Using SIESTA 5.4.2 with optB88-vdW, we obtained the minimum direct gap, density and mean nearest-neighbour distance of 7 crystals that contain magnesium, listed below.

| crystal | structure | minimum direct gap (eV) | density (g/cm³) | mean nearest-neighbour distance (Å) |
|---|---|---|---|---|
| Ba2MgWO6 | Fm-3m | 2.8 | 7.07 | 2.16 |
| MgCdTe2 | I-42d | 1.5 | 4.62 | 2.83 |
| Mg4Te3S | P-4m2 | 2.3 | 3.41 | 2.70 |
| MgF2 | rutile | 6.9 | 3.08 | 1.99 |
| Mg2Ge | antifluorite | 1.0 | 3.04 | 2.78 |
| Mg5TeSe2S2 | I-4m2 | 2.2 | 2.91 | 2.57 |
| Mg2ZnCl6 | C2/m | 4.8 | 2.78 | 2.50 |

In this set, the minimum direct gap spans 1.0 eV (Mg2Ge) to 6.9 eV (MgF2). Crystals with a larger minimum direct gap tend to have a smaller mean nearest-neighbour distance. An exception appears for MgCdTe2 and Mg2Ge, where MgCdTe2 has the larger minimum direct gap (1.5 eV against 1.0 eV) but a larger mean nearest-neighbour distance (2.83 Å against 2.78 Å). On average, the minimum direct gap is 2.0 eV for the 3 crystals that contain tellurium and 3.9 eV for the others.